Exercise: band gap and elastic constant C13 across crystals of four elements

Using the unnamed code with PBE, band gap and elastic constant C13 were computed for 10 crystals of four elements, and these values make up the table below.

| crystal | structure | band gap (eV) | C13 (GPa) |
|---|---|---|---|
| VCr2AlO6 | R3 | 0.201 | 148.6 |
| MgTi2GeO6 | R3 | 1.747 | 92.7 |
| KLaNb2O6 | P4/mmm | 0.000 | 96.4 |
| Ti2GaNi2P | R3m | 0.498 | 85.7 |
| BaSrPb2O6 | P4/mmm | 0.000 | 47.7 |
| CaTiSeO2 | P3m1 | 0.662 | 69.2 |
| Ti2Mo2CN | I-4m2 | 0.000 | 121.7 |
| Al5NiPt2Ru2 | P4mm | 0.000 | 130.3 |
| SiGe3Sn2N8 | R-3m | 1.470 | 74.3 |
| CdSn2Te2Se | P3m1 | 0.000 | 32.8 |

Reading down the column, VCr2AlO6 has the highest elastic constant C13, 148.6 GPa, and CdSn2Te2Se the lowest, 32.8 GPa. Plotted against each other, band gap and elastic constant C13 would show no clear trend in this table.

Compared with measurement, band gaps from PBE are usually too small.